This table reports calculated formation energy and density of states near the Fermi level for 9 crystals that contain niobium. The calculations used PBEsol in the unnamed plane-wave code.

```
crystal	structure	formation energy (eV/atom)	DOS within 0.2 eV of the Fermi level (states/eV per atom)
Ta2NbN3	Amm2	-1.3346	0.1
Zr2Nb2CN3	P4mm	-1.4030	0.3
Zr3NbN4	P-6m2	-1.7227	0.4
Ta2NbTe6	C2/m	-0.4214	0.4
Nb3CrN4	C2/m	-0.9840	0.5
NbRu3Si2	P4/mmm	-0.5850	0.5
NbW	R-3m	0.4292	1.1
Nb7Mo	I4/mmm	-0.0319	1.3
Nb3Ni	Cu3Au type	0.0951	1.4
```

The lowest formation energy in the table is that of Zr3NbN4 (-1.7227 eV/atom), and the highest formation energy is that of NbW (0.4292 eV/atom). Crystals with a higher density of states near the Fermi level tend to have a higher formation energy. Zr3NbN4 and Ta2NbN3 depart from this tendency. Zr3NbN4 has the higher density of states near the Fermi level (0.4 states/eV per atom against 0.1 states/eV per atom), yet its formation energy (-1.7227 eV/atom) is lower than that of Ta2NbN3 (-1.3346 eV/atom).